Maximum atomic spin moment and outward shift of the neighbours across a set of point defects in crystals that contain iron

This table covers 11 point defects in crystals that contain iron. For each crystal it gives maximum atomic spin moment and outward shift of the neighbours. The values come from PBEsol calculations run in the unnamed code.

```
crystal     crystal structure                                                                               defect  max. spin moment of an atom (μB)  mean outward shift of neighbours (Å)
Ti2FeCuO6                  R3                                           Ti vacancy (site 1 of 2), cell of 39 atoms                              3.60                                  0.22
Cr2FeO4                spinel                                                         Fe vacancy, cell of 27 atoms                              3.24                                  0.09
ZnFe2Ni3                 Pmmm                    Fe-on-Ni antisite (next to 4 Fe, 4 Ni and 4 Zn), cell of 36 atoms                              2.48                                  0.01
FeNi4Pd2Pt               Pmm2  Ni vacancy (site 2 of 4), −0.5% biaxial strain in the (010) plane, cell of 31 atoms                              2.94                                 −0.01
FeCuSe2                 P-42m                                   Fe-on-Cu antisite (10-fold site), cell of 32 atoms                              2.80                                 −0.01
FeCo3                  P4/mmm                                                  Co-on-Fe antisite, cell of 32 atoms                              2.48                                 −0.02
FeNi                   P4/mmm                                                         Ni vacancy, cell of 31 atoms                              2.58                                 −0.02
FeCoB                    Ima2                Fe vacancy, +1.5% biaxial strain in the (001) plane, cell of 23 atoms                              1.96                                 −0.03
FeGe                    P2_13                                                         Fe vacancy, cell of 31 atoms                              1.52                                 −0.04
FeCo                   P2_1/m                                                         Fe vacancy, cell of 31 atoms                              2.64                                 −0.07
FeNiB2                  I-4m2                                            B vacancy (site 2 of 2), cell of 31 atoms                              1.63                                 −0.08
```

The maximum atomic spin moment is largest for the Ti vacancy in Ti2FeCuO6 (3.60 μB) and smallest for the Fe vacancy in FeGe (1.52 μB). Sorting by outward shift of the neighbours gives a rough picture of the maximum atomic spin moment. Crystals with a larger outward shift of the neighbours mostly also have a larger maximum atomic spin moment. The tendency does not hold for every pair. For the Fe-on-Ni antisite in ZnFe2Ni3, the outward shift of the neighbours is larger than for the Fe vacancy in FeCo (0.01 Å and −0.07 Å), but the maximum atomic spin moment is smaller (2.48 μB and 2.64 μB).